### Calculated outward shift of the neighbours and defect formation energy for point defects in crystals that contain oxygen

This table lists outward shift of the neighbours and defect formation energy for 13 point defects in crystals that contain oxygen, all calculated with SevenNet-l3i5 in SevenNet.

```
crystal    crystal structure                                               defect  mean outward shift of neighbours (Å)  defect formation energy (eV)
MgCdSn2O6                 Cm           Sn vacancy (site 2 of 2), cell of 29 atoms                                  0.28                        10.114
CdO                rock salt                         Cd vacancy, cell of 31 atoms                                  0.15                         0.866
RhO2                P4_2/mnm                         Rh vacancy, cell of 23 atoms                                  0.14                         3.145
AlGaO3                   R32                         Ga vacancy, cell of 39 atoms                                  0.14                         8.441
SnO2                P4_2/mnm                         Sn vacancy, cell of 23 atoms                                  0.10                        11.765
CaSc2CO2              I4/mmm                          O vacancy, cell of 29 atoms                                  0.09                         6.698
BaTiO3                  Amm2                         Ba vacancy, cell of 29 atoms                                  0.04                         8.531
MgZnO2                 P-4m2                  Zn-on-Mg antisite, cell of 32 atoms                                  0.02                         2.333
ZrHfO4                    Pc            O vacancy (site 1 of 4), cell of 23 atoms                                 -0.01                         6.622
TiNbO4               P-42_1m                  Ti-on-Nb antisite, cell of 24 atoms                                 -0.03                        -1.873
ZrHf3O8                I-42m  O vacancy (next to 1 Hf and 1 Zr), cell of 23 atoms                                 -0.06                         6.188
ZnRh2O4               spinel                          O vacancy, cell of 55 atoms                                 -0.06                         2.984
TiGeO4                 F-43m                         Ti vacancy, cell of 23 atoms                                 -0.09                        16.245
```

Of all the crystals listed, the Ti vacancy in TiGeO4 comes out with the highest defect formation energy, 16.245 eV, while the Ti-on-Nb antisite in TiNbO4 has the lowest, -1.873 eV. There's no obvious trend connecting defect formation energy with outward shift of the neighbours in these data.